This table lists the band gaps of 9 crystals of three elements, calculated with AM05 in VASP 6.6.1. For the structures, we relied on a prior relaxation with LDA. The mean atomic mass isn't a calculated result. It follows directly from the formula.

| crystal | band gap (eV) | mean atomic mass (u) |
|---|---|---|
| WSb2O6 (Aea2) | 1.09 | 58 |
| Mn4Ni3Pd (Im-3m) | 0.00 | 63 |
| In2Pt8Se (P4/mmm) | 0.00 | 170 |
| ZrWN2 (Pmm2) | 0.00 | 76 |
| GaInSb2 (P3m1) | 0.00 | 107 |
| Pb2TeSe (R-3m) | 0.37 | 155 |
| ZrGeO4 (P-4m2) | 1.23 | 38 |
| BaCO3 (R32) | 4.52 | 39 |
| BaCO3 (Pnma) | 4.42 | 39 |

In most cases, the crystals with a larger band gap show a lower mean atomic mass. Pb2TeSe and Mn4Ni3Pd go against the trend. With 0.37 eV against 0.00 eV, Pb2TeSe has the larger band gap, yet its mean atomic mass of 155 u is higher than the 63 u of Mn4Ni3Pd. On average, the band gap is 2.81 eV for the 4 crystals that contain oxygen and 0.07 eV for the rest.